For 17 point defects in crystals that contain tellurium, the density of states near the Fermi level and maximum shift of a host atom were calculated with PBEsol. The calculations were run in VASP 6.6.1, and the results are collected in the table.

| crystal | crystal structure | defect | DOS within 0.4 eV of the Fermi level (states/eV per atom) | max. shift of a host atom (Å) |
|---|---|---|---|---|
| Sn4Te3S5 | Cm | Te-on-Sn antisite (site 1 of 3), cell of 24 atoms | 0.230 | 0.11 |
| Mg3Cu2As2Te | P4/mmm | Te vacancy, cell of 31 atoms | 0.316 | 0.41 |
| PtTeSe | P3m1 | Se-on-Te antisite, cell of 27 atoms | 0.328 | 0.05 |
| ZrTe | WC type | Te interstitial, cell of 37 atoms | 0.329 | 0.44 |
| GaInTe2 | R-3m | Ga-on-Te antisite, cell of 28 atoms | 0.354 | 0.22 |
| InAgTeS | R3m | Ag-on-S antisite, cell of 28 atoms | 0.377 | 0.15 |
| GaIn3Te4 | Pmmm | Te interstitial, cell of 33 atoms | 0.408 | 0.74 |
| Re3MoTe4S4 | R3m | S vacancy (next to 3 Re), cell of 23 atoms | 0.413 | 0.04 |
| PdTeSe | P3m1 | Te-on-Pd antisite, cell of 27 atoms | 0.422 | 0.28 |
| TiBeTeC | R3m | Be vacancy, cell of 27 atoms | 0.462 | 2.13 |
| PdTe2 | CdI2 type | Pd vacancy, cell of 26 atoms | 0.473 | 0.16 |
| GaSnTe2 | P4/mmm | Sn vacancy, cell of 31 atoms | 0.480 | 0.05 |
| PtTe | R-3m | Pt-on-Te antisite, cell of 28 atoms | 0.484 | 0.26 |
| PdTe | NiAs type | Pd interstitial, cell of 33 atoms | 0.515 | 0.18 |
| TaTeF2 | P4/mmm | F vacancy, cell of 31 atoms | 0.520 | 0.77 |
| ZrTi3P2Te4 | – | Ti vacancy (site 2 of 3), sheet, cell of 19 atoms | 0.525 | 0.40 |
| Ti5Te4 | I4/m | Ti vacancy (12-fold site), cell of 26 atoms | 0.823 | 0.11 |

For the Ti vacancy in Ti5Te4, a density of states near the Fermi level of 0.823 states/eV per atom is calculated, which is the highest in the table. The lowest density of states near the Fermi level is that of the Te-on-Sn antisite in Sn4Te3S5, 0.230 states/eV per atom. When the density of states near the Fermi level and the maximum shift of a host atom are compared across the table, no consistent relation is found.